### Films that contain titanium: density of states near the Fermi level and work function

The table lists the density of states near the Fermi level and work function of 15 films that contain titanium. All values were calculated with PBE in CP2K. Structures were not relaxed in this step. They had been relaxed beforehand with PBEsol.

| crystal | crystal structure | film | DOS within 0.2 eV of the Fermi level (states/eV per atom) | work function (eV) |
|---|---|---|---|---|
| HfTi2CN2(110) | I4/mmm | 6.6 Å | 0.28 | 3.02 |
| ZrHfTiN3(010) | Imm2 | 6.7 Å | 0.34 | 2.37 |
| Ti2BC(100) | P2_1/m | 8.7 Å | 0.35 | 3.10 |
| TiTaCN(11-20) | R3m | 6.1 Å | 0.41 | 3.85 |
| HfTiNbN3(110) | I4mm | 6.6 Å | 0.45 | 2.65 |
| Ti2Ga3Ge3(100) | – | 8 Å, Ge at the surface | 0.47 | 4.19 |
| Ti3CN2(001) | Immm | 9.0 Å | 0.48 | 2.99 |
| TiTaAl4(010) | Amm2 | 7.8 Å | 0.50 | 4.32 |
| Ti2AlCo4Ag(100) | Cmmm | 9.1 Å | 0.67 | 4.18 |
| TiNbGe2(010) | Cmmm | 4.7 Å | 0.68 | 3.89 |
| TiOF(0001) | R-3m | 5.8 Å | 0.69 | 4.19 |
| TiCoSi(10-10) | P-62m | 20.6 Å | 0.84 | 3.81 |
| TiPd3(111) | Cu3Au type | 4.5 Å | 0.91 | 4.79 |
| Ti4Ni3Cu2(111) | – | 10 Å, Cu at the surface | 1.11 | 4.89 |
| Ti3Pb(0001) | P6_3/mmc | 7.1 Å | 1.96 | 4.23 |

The highest density of states near the Fermi level in the table belongs to Ti3Pb(0001), with 1.96 states/eV per atom. The lowest belongs to HfTi2CN2(110), with 0.28 states/eV per atom. In most pairs of crystals, the one with the larger work function also has the higher density of states near the Fermi level. An exception appears with Ti2Ga3Ge3(100) and TiCoSi(10-10). With 4.19 eV, Ti2Ga3Ge3(100) has the larger work function, while TiCoSi(10-10) has 3.81 eV. The density of states near the Fermi level of Ti2Ga3Ge3(100), 0.47 states/eV per atom, is lower than the 0.84 states/eV per atom of TiCoSi(10-10).